Films with (11-20) faces: calculated electron affinity, band gap and surface energy

The following table contains calculated values of the electron affinity, band gap and surface energy for 14 films with (11-20) faces. The calculations were performed in Quantum ESPRESSO with LDA.

```
crystal           crystal structure    film  electron affinity (eV)  band gap (eV)  surface energy (J/m²)
BaCuP(11-20)               P6_3/mmc   6.1 Å                   3.050           0.40                    0.9
NaSnP(11-20)                 P6_3mc   3.8 Å                   3.341           0.67                    0.6
Li2NbBiO6(11-20)                R-3  10.3 Å                   6.434           1.02                    1.2
HgZnTe2(11-20)                  R3m   6.6 Å                   4.189           1.03                    0.3
HgCdTe2(11-20)                 P3m1   9.1 Å                   4.235           1.11                    0.3
Hg2TeSe(11-20)                 P3m1   4.4 Å                   3.975           1.44                    0.2
YAgSe2(11-20)                  P3m1   8.3 Å                   3.729           1.64                    0.6
GaAl3As4(11-20)                 R3m   4.0 Å                   3.974           1.73                    0.7
Zn5TeSe4(11-20)                 R3m   4.0 Å                   3.495           2.34                    0.4
LaYO3(11-20)                  P-3m1   3.8 Å                   1.813           2.80                    1.2
NaNbO3(11-20)                   R3c   5.4 Å                   2.565           3.38                    1.0
K2ICl(11-20)                   R-3m   9.1 Å                   1.906           3.64                    0.3
Li5Br2Cl3(11-20)               R-3m   3.6 Å                   2.173           4.65                    0.3
NaYF4(11-20)                   R-3m   5.7 Å                   1.954           5.94                    0.7
```

A tendency is apparent: where the electron affinity is larger, the band gap is usually smaller. This does not hold for Hg2TeSe(11-20) and BaCuP(11-20). The electron affinity is 3.975 eV for Hg2TeSe(11-20) and 3.050 eV for BaCuP(11-20), whereas the band gap is 1.44 eV for Hg2TeSe(11-20) and 0.40 eV for BaCuP(11-20), so that the band gap of Hg2TeSe(11-20) is larger.

The results for HgCdTe2(11-20) and NaSnP(11-20) do not follow the tendency either. HgCdTe2(11-20) shows the larger electron affinity of the two (4.235 eV compared with 3.341 eV), whereas its band gap, at 1.11 eV, is larger than the value of 0.67 eV obtained for NaSnP(11-20). A mean band gap of 3.46 eV is obtained for the 3 crystals that contain yttrium, against 1.95 eV for all others. Of the crystals in the table, NaYF4(11-20) has the largest band gap, at 5.94 eV, and BaCuP(11-20) has the smallest, at 0.40 eV.